## Band gap and mean nearest-neighbour distance of crystals that contain boron: calculated values

The band gap and mean nearest-neighbour distance of 11 crystals that contain boron were obtained from r2SCAN calculations performed with the unnamed code and are collected in the table.

```
crystal,structure,band gap (eV),mean nearest-neighbour distance (Å)
UOsB4,Cmmm,0.0,1.97
ReMoB2,P2/c,0.0,2.07
B4AsP3,R3m,1.2,1.97
ScVB2O6,R-3,1.0,1.52
RuB2,Pmmn,0.0,1.93
B4PN3,P3m1,0.0,1.61
ReB,I4_1/amd,0.0,2.02
ThPt2B2C,I4/mmm,0.0,1.96
URuB4,Cmmm,0.0,1.97
In2BAsP2,Cm,0.3,2.21
MoB,I4_1/amd,0.0,2.09
```

Of all entries, In2BAsP2 has the largest mean nearest-neighbour distance and ScVB2O6 the smallest, with 2.21 Å and 1.52 Å respectively. From the values obtained, no clear connection between the band gap and the mean nearest-neighbour distance is found.